Crystals of the CsCl type that contain ruthenium: bulk modulus, lattice parameter a and elastic constant C44

We calculated the bulk modulus, lattice parameter a and elastic constant C44 of 8 crystals of the CsCl type that contain ruthenium with PET-OMat-S, using UPET. The results are collected in the table.

| crystal | bulk modulus (GPa) | a (Å) | C44 (GPa) |
|---|---|---|---|
| LuRu | 123 | 3.3293 | 35.4 |
| ZrRu | 180 | 3.2708 | 60.9 |
| HfRu | 195 | 3.2423 | 77.0 |
| TiRu | 206 | 3.0808 | 88.9 |
| InRu | 154 | 3.2350 | 90.9 |
| AlRu | 195 | 3.0051 | 123.6 |
| FeRu | 183 | 2.9593 | 145.1 |
| CuRu | 210 | 2.9512 | 163.2 |

The largest lattice parameter a in the table was found for LuRu, at 3.3293 Å. The smallest lattice parameter a was that of CuRu, at 2.9512 Å. The lattice parameter a and the elastic constant C44 mostly moved in opposite directions: where the lattice parameter a was larger, the elastic constant C44 was usually lower. InRu and TiRu went against the tendency. The lattice parameter a was larger for InRu (3.2350 Å) than for TiRu (3.0808 Å), while the elastic constant C44 of InRu (90.9 GPa) was higher than that of TiRu (88.9 GPa). Along TiRu 3.0808 Å, ZrRu 3.2708 Å, HfRu 3.2423 Å, with one element stepping down its group, the lattice parameter a changed direction along the way.